## Overview of the minimum direct gap and formation energy of crystals that contain zirconium

For 13 crystals that contain zirconium, I calculated the minimum direct gap and formation energy with PBE+D3(BJ) as implemented in GPAW 26.7.0. The results are collected in the following table. The column with the mean atomic mass is determined by the formula of each crystal rather than by the calculations.

| crystal | minimum direct gap (eV) | formation energy (eV/atom) | mean atomic mass (u) |
|---|---|---|---|
| Zr2Cd2P3Cl3 (C2/m) | 0.79 | -0.805 | 61 |
| Zr3TiSe8 (Pmm2) | 0.47 | -1.143 | 79 |
| ZrTiI8 (P2) | 1.12 | -1.172 | 115 |
| Zr3HfSe8 (Pmm2) | 0.72 | -1.207 | 90 |
| ZrHfSeS5 (Pm) | 0.92 | -1.342 | 64 |
| ZrHf4Se8S2 (P-3m1) | 1.09 | -1.410 | 100 |
| ZrHfTiS6 (P3m1) | 0.35 | -1.583 | 57 |
| ZrS2 (P6_3mc) | 1.42 | -1.684 | 52 |
| ZrTiN2Cl2 (P2/m) | 1.63 | -1.761 | 40 |
| Zr2BrN2Cl (Pmm2) | 1.83 | -1.845 | 54 |
| ZrV2H2O6 (P-3m1) | 2.77 | -1.954 | 26 |
| ZrHfCl8 (P2) | 3.58 | -1.955 | 55 |
| ZrHfSi2O8 (Pmm2) | 3.06 | -2.646 | 38 |

There is a general tendency for the minimum direct gap to be smaller when the formation energy is higher. For ZrTiI8 and ZrHfTiS6, the trend is reversed: ZrTiI8 has the higher formation energy of the two (-1.172 eV/atom and -1.583 eV/atom), but the minimum direct gap of ZrTiI8 (1.12 eV) is larger than that of ZrHfTiS6 (0.35 eV). I obtain the highest formation energy for Zr2Cd2P3Cl3, with -0.805 eV/atom, and the lowest for ZrHfSi2O8, with -2.646 eV/atom.